Calculated density of states near the Fermi level and formation energy for crystals of space group P6/mmm

Calculations with SCAN in VASP gave the density of states near the Fermi level and formation energy for 8 crystals of space group P6/mmm, which are tabulated below.

| crystal | DOS within 0.2 eV of the Fermi level (states/eV per atom) | formation energy (eV/atom) |
|---|---|---|
| ScC2 | 0.33 | 0.399 |
| SnSb | 0.48 | 0.103 |
| HfSi2 | 0.49 | -0.075 |
| CaCu5 | 0.41 | -0.128 |
| MoB2 | 0.47 | -0.230 |
| SrGa2Pt3 | 0.26 | -1.021 |
| ZrB2 | 0.10 | -1.049 |
| TiB2 | 0.13 | -1.099 |

The calculations placed ScC2 at the top of the range in formation energy, with 0.399 eV/atom, and TiB2 at the bottom, with -1.099 eV/atom. Crystals with a higher formation energy mostly showed a higher density of states near the Fermi level as well. Against this tendency, the formation energy of ScC2 (0.399 eV/atom) exceeded that of HfSi2 (-0.075 eV/atom), while the density of states near the Fermi level of ScC2, at 0.33 states/eV per atom, was lower than that of HfSi2, at 0.49 states/eV per atom.